### Table of volume per atom and net spin moment per atom for crystals that contain calcium

Using VASP with PBE+U, volume per atom and net spin moment per atom were calculated for 16 crystals that contain calcium. The table gives the results. Mean atomic mass follows from the chemical formula alone and is given for comparison.

```
crystal,structure,volume per atom (Å³),mean atomic mass (u),net moment per atom (μB)
CaFe2Si4O12,C2,11.72,24,0.000
Ca3YCrO6,R-3c,12.96,32,0.000
CaVAgO4,Cmcm,14.51,38,0.000
Ca2FeGe2O7,P-42_1m,14.48,33,0.000
Na2Ca2V3O10,I4/mmm,11.62,26,0.056
CaNb2Ni2O7,I4/mmm,12.59,38,0.176
Ca3Mn2O6,R-3c,12.13,30,0.182
Na2CaVF7,Imma,15.18,25,0.182
CaVAgF6,P-31c,15.03,35,0.222
CaCrSnO5,C2/c,13.56,36,0.250
Ba3CaCr4O12,P1,12.32,43,0.400
Ca4Fe9O17,C2,12.17,31,0.467
NaCaFeF6,P-31c,14.12,26,0.556
Ca2YMn3O8,P4/mmm,12.45,33,0.857
Sr2CaCr6O12,P-6,11.39,34,0.857
Ca4Mn9O17,C2,12.36,31,1.233
```

For Ba3CaCr4O12 the volume per atom is 12.32 Å³ and for Ca4Mn9O17 it is 12.36 Å³, nearly equal. The net spin moment per atom, however, is 0.400 μB for Ba3CaCr4O12 and 1.233 μB for Ca4Mn9O17. Plotted against each other, volume per atom and net spin moment per atom show no clear pattern for these crystals. Splitting the table, the 3 crystals that contain manganese give a mean net spin moment per atom of 0.757 μB, and the remaining ones 0.244 μB.